# Band gaps computed for crystals of two elements

For 10 crystals of two elements, the table reports the band gaps, computed at the LDA level in GPAW. All calculations start from structures previously relaxed with rVV10. Unlike the other columns, the mean atomic mass is obtained from the formula alone.

| crystal | mean atomic mass (u) | band gap (eV) |
|---|---|---|
| GeSe (R-3m) | 75.8 | 0.0 |
| FeBr2 (CdI2 type) | 71.9 | 0.0 |
| CuCl2 (P4/mmm) | 44.8 | 0.0 |
| AuO2 (rutile) | 76.3 | 0.0 |
| WTe2 (Pmn2_1) | 146.3 | 0.0 |
| GeSe (Pnma) | 75.8 | 0.8 |
| GeO (P4/nmm) | 44.3 | 0.9 |
| GeS (Pnma) | 52.3 | 1.2 |
| H21C20 (P-1) | 6.4 | 1.5 |
| AlN (P-6m2) | 20.5 | 1.9 |

Although their mean atomic mass is almost equal, 44.8 u for CuCl2 and 44.3 u for GeO, the band gap differs markedly: 0.0 eV against 0.9 eV. In general, a higher mean atomic mass is accompanied by a smaller band gap, with some exceptions. One case that departs from this is GeSe (Pnma), whose mean atomic mass of 75.8 u exceeds the 44.8 u of CuCl2, while its band gap of 0.8 eV is larger than the 0.0 eV of CuCl2.